Below are the band gap, ionisation energy and electron affinity for 9 films that contain silicon. I computed every value with PBEsol in Quantum ESPRESSO.

```
crystal         crystal structure                              film  band gap (eV)  ionisation energy (eV)  electron affinity (eV)
SiGe2Sn(11-20)               P3m1                   6.2 Å, H-capped            1.8                   5.007                    3.20
SiGeSn2(11-20)                R3m                   4.3 Å, H-capped            1.7                   4.911                    3.23
Si3Ge(100)                 Pmn2_1                   7.8 Å, H-capped            1.1                   4.630                    3.53
Si2Ge(010)                   Imma                  11.7 Å, H-capped            0.8                   4.427                    3.67
SiSnSeO3(010)                   –            9 Å, Se at the surface            0.7                   5.498                    4.82
Si2Ge3Sn(010)                Imm2                  12.1 Å, H-capped            0.5                   4.145                    3.62
SiGeSn(100)                  C2/m                  12.4 Å, H-capped            0.4                   4.370                    3.96
Si2Ge2H(010)                    –  13 Å, H-capped, H at the surface            0.4                   4.349                    3.95
Si5C(100)                   I-4m2                   5.4 Å, H-capped            0.2                   4.099                    3.90
```

Where the electron affinity is larger, the band gap is usually smaller. The rule is not strict. One exception is SiSnSeO3(010): its electron affinity is larger than that of Si5C(100) (4.82 eV against 3.90 eV), yet its band gap is larger (0.7 eV against 0.2 eV).